This table reports calculated formation energy and mean nearest-neighbour distance for 19 crystals of space group C2/m that contain copper. All values come from PBEsol calculations performed in GPAW.

| crystal | formation energy (eV/atom) | mean nearest-neighbour distance (Å) |
|---|---|---|
| AlCu | −0.232 | 2.450 |
| Cu5PtSn6 | −0.169 | 2.582 |
| CdCuS2 | −0.294 | 2.367 |
| CuSn3 | 0.059 | 2.780 |
| CsRbCu2S4 | −0.580 | 2.487 |
| Cu2PtRh | −0.039 | 2.616 |
| CoCuAu2 | 0.234 | 2.667 |
| In2CuSn | 0.087 | 2.799 |
| Cu3BiSe4 | −0.126 | 2.500 |
| Al2Cu | −0.071 | 2.623 |
| Cu3AuSn4 | −0.114 | 2.591 |
| Y2InCu3O6 | −1.969 | 1.926 |
| Al2Cu3 | −0.186 | 2.526 |
| Ni3Cu4 | 0.029 | 2.463 |
| Ta4Co7Cu | −0.204 | 2.472 |
| Cu5AuSn6 | −0.098 | 2.613 |
| Sc2InCu3O6 | −1.964 | 1.907 |
| CuAu2Sn3 | −0.173 | 2.709 |
| CuAu3Sn4 | −0.190 | 2.716 |

In the majority of cases, the crystals of higher formation energy are also those of larger mean nearest-neighbour distance. An exception is Ni3Cu4. Its formation energy (0.029 eV/atom) is higher than that of CuAu3Sn4 (−0.190 eV/atom), yet its mean nearest-neighbour distance, 2.463 Å, is smaller than the 2.716 Å of CuAu3Sn4. Among the crystals in the table, In2CuSn has the largest mean nearest-neighbour distance, at 2.799 Å, and Sc2InCu3O6 has the smallest mean nearest-neighbour distance, at 1.907 Å.